For 18 crystals that contain hafnium I calculated the Young's modulus, formation energy, density and bulk modulus with MACE-MPA-0, using MACE 0.3.16, and collected the results below.

| crystal | structure | Young's modulus (GPa) | formation energy (eV/atom) | density (g/cm³) | bulk modulus (GPa) |
|---|---|---|---|---|---|
| HfTaNbC3 | I4mm | 523 | -0.766 | 11.574 | 323 |
| Ca2HfRuO6 | C2/m | 170 | -2.729 | 6.051 | 166 |
| Hf2NbC2N | P3m1 | 433 | -1.140 | 11.338 | 279 |
| Hf2SiSnO8 | Cmm2 | 272 | -2.906 | 7.688 | 205 |
| Ca2ZrHfS6 | Pmc2_1 | 67 | -1.745 | 4.111 | 53 |
| ZrHfCN | P-6m2 | 338 | -1.267 | 9.801 | 237 |
| HfCrAlN3 | I4mm | 292 | -1.067 | 8.360 | 237 |
| HfNbO4 | R-3m | 254 | -3.045 | 8.620 | 273 |
| HfSnO4 | Cmmm | 239 | -2.749 | 7.875 | 187 |
| ZrHfSiGe | P4/mmm | 149 | -0.643 | 7.811 | 109 |
| HfTi2O5 | Cm | 107 | -3.192 | 6.032 | 105 |
| Sr2ZrHfO6 | P4/mmm | 234 | -3.435 | 6.199 | 160 |
| HfTiCN | P4mm | 430 | -1.371 | 9.407 | 268 |
| HfTi2Si3O12 | P1 | 46 | -3.104 | 2.992 | 24 |
| ZrHfB2 | P4/mmm | 207 | -0.408 | 8.294 | 157 |
| Hf4O | Pm-3m | 145 | -1.114 | 13.496 | 142 |
| HfNbSi | Pnma | 234 | -0.719 | 9.419 | 169 |
| ZrHfSi4Sn2O16 | P-4m2 | 232 | -2.765 | 5.461 | 201 |

Of all the crystals here, HfTi2Si3O12 has the lowest density, 2.992 g/cm³, and Hf4O the highest, 13.496 g/cm³. On the whole, Young's modulus goes up with density: where the density is higher, the Young's modulus tends to be higher too. Hf4O and Hf2SiSnO8 go against this. Hf4O has the higher density of the two (13.496 g/cm³ against 7.688 g/cm³), yet its Young's modulus is lower: 145 GPa against 272 GPa. For the 4 crystals that contain carbon, the density averages 10.530 g/cm³. The others average 7.315 g/cm³. A similar density doesn't mean a similar Young's modulus. HfTiCN has 9.407 g/cm³ and HfNbSi has 9.419 g/cm³, but their Young's modulus comes out at 430 GPa and 234 GPa.